## Calculated values of longitudinal speed of sound, mean nearest-neighbour distance and elastic constant C44 for crystals with the Heusler structure

The following table contains calculated longitudinal speed of sound, mean nearest-neighbour distance and elastic constant C44 for 11 crystals with the Heusler structure. The calculations were done with LDA in GPAW.

```
crystal  longitudinal speed of sound (km/s)  mean nearest-neighbour distance (Å)  C44 (GPa)
TiTaNb2                                 4.5                                2.791         20
NaLi2As                                 5.2                                2.722         36
TiTaMo2                                 5.1                                2.716         38
ScInCu2                                 5.0                                2.699         85
HfAlCu2                                 4.9                                2.632         78
ScAlCu2                                 5.9                                2.624         79
MgNi2Sn                                 5.2                                2.603         94
TiAlCu2                                 6.2                                2.554        114
Ti2MnCr                                 6.2                                2.541         26
TiAlNi2                                 6.7                                2.498        108
TiGaNi2                                 5.9                                2.492        106
```

The longitudinal speed of sound and the mean nearest-neighbour distance mostly move in opposite directions in this table: a higher longitudinal speed of sound usually goes with a smaller mean nearest-neighbour distance. The tendency does not hold for NaLi2As and HfAlCu2. The longitudinal speed of sound of NaLi2As is higher (5.2 km/s, against 4.9 km/s for HfAlCu2). Its mean nearest-neighbour distance is larger (2.722 Å, against 2.632 Å). Of the crystals in the table, TiTaNb2 has the largest mean nearest-neighbour distance (2.791 Å) and TiGaNi2 the smallest (2.492 Å).